For 14 crystals that contain germanium, the bulk modulus and Young's modulus were calculated with PET-OMat-S using UPET, and the results are collected in the table below. The mean atomic mass is not a calculated result but follows directly from the chemical formula.

```
crystal             mean atomic mass (u)  bulk modulus (GPa)  Young's modulus (GPa)
Ge4SnTe4S (R3m)                       95               29.83                  44.03
Mo3Ge (Pm-3n)                         90              226.93                 290.07
GeSnPbC (P3m1)                       103               52.91                  30.32
MoGeO5 (Pmn2_1)                       36              154.89                 166.51
Ni3Pt3Si2Ge (P-6)                     99              191.45                 149.34
K2Hg3Ge2Se8 (C2)                      97               14.44                  14.71
MgCo6Si4Ge2 (P3m1)                    49              170.58                 239.12
Ti6CrGeC4 (P-6m2)                     38              192.44                 265.33
Si4GeSnC4 (Imm2)                      35              147.20                 226.74
Si8Ge2SnC (Cm)                        42               82.38                 127.60
Fe2SiGe (P-6m2)                       53              161.20                 222.26
Ge4SnSe3S2 (R-3m)                     71               54.20                  77.63
SiGe (Imm2)                           50               72.20                 127.72
Cu3Ge (Cu3Au type)                    66              113.83                  78.06
```

The highest Young's modulus in the table belongs to Mo3Ge (290.07 GPa). The lowest Young's modulus belongs to K2Hg3Ge2Se8 (14.71 GPa). Crystals with a higher bulk modulus tend, on the whole, to have a higher Young's modulus as well. Ni3Pt3Si2Ge and Si4GeSnC4 illustrate an exception: the bulk modulus of Ni3Pt3Si2Ge (191.45 GPa) is higher than that of Si4GeSnC4 (147.20 GPa), but the Young's modulus of Ni3Pt3Si2Ge (149.34 GPa) is lower than that of Si4GeSnC4 (226.74 GPa). The comparison of Cu3Ge with SiGe gives a further counter-example. The bulk modulus of Cu3Ge is higher (113.83 GPa versus 72.20 GPa), yet its Young's modulus is lower, at 78.06 GPa as opposed to 127.72 GPa. Comparing Ni3Pt3Si2Ge with Ti6CrGeC4 shows that similar bulk moduli (191.45 GPa, 192.44 GPa) can coexist with quite different Young's moduli (149.34 GPa, 265.33 GPa).